# Band gap, mean nearest-neighbour distance, shear modulus and product of resistivity and mean free path for a set of crystals of three elements

Listed below are 9 crystals of three elements. For each, the band gap, mean nearest-neighbour distance, shear modulus and product of resistivity and mean free path were obtained by calculation with PBEsol in VASP 6.6.1.

```
crystal,structure,band gap (eV),mean nearest-neighbour distance (Å),shear modulus (GPa),resistivity × mean free path (×10⁻¹⁶ Ω m²)
TiTaW2,Cmm2,0.00,2.717,75.4,6.71
Ta2NbRu3,P4/mmm,0.00,2.685,80.8,10.70
LaCo2Si2,I4/mmm,0.00,2.436,79.3,13.30
BaCdPt,P-6m2,0.00,2.963,9.0,24.62
TiMoN,R3m,0.00,2.068,60.2,11.30
CaCu2Si2,I4/mmm,0.00,2.510,59.1,11.95
AlRu3Si2,P-3m1,0.00,2.506,126.4,12.42
TiAl2Ag,P4/mmm,0.00,2.782,50.2,14.02
InAu2Pd,P4/mmm,0.00,2.871,30.5,9.54
```

A larger mean nearest-neighbour distance goes, as a rule, with a lower shear modulus. Of Ta2NbRu3 and TiMoN, it is Ta2NbRu3 that has the larger mean nearest-neighbour distance (2.685 Å, against 2.068 Å for TiMoN). Its shear modulus, however, is higher: 80.8 GPa against 60.2 GPa. The highest shear modulus in the table belongs to AlRu3Si2, with 126.4 GPa, and the lowest to BaCdPt, with 9.0 GPa. A similar mean nearest-neighbour distance does not imply a similar shear modulus. For CaCu2Si2 and AlRu3Si2 the mean nearest-neighbour distance is 2.510 Å and 2.506 Å, while the shear modulus is 59.1 GPa and 126.4 GPa.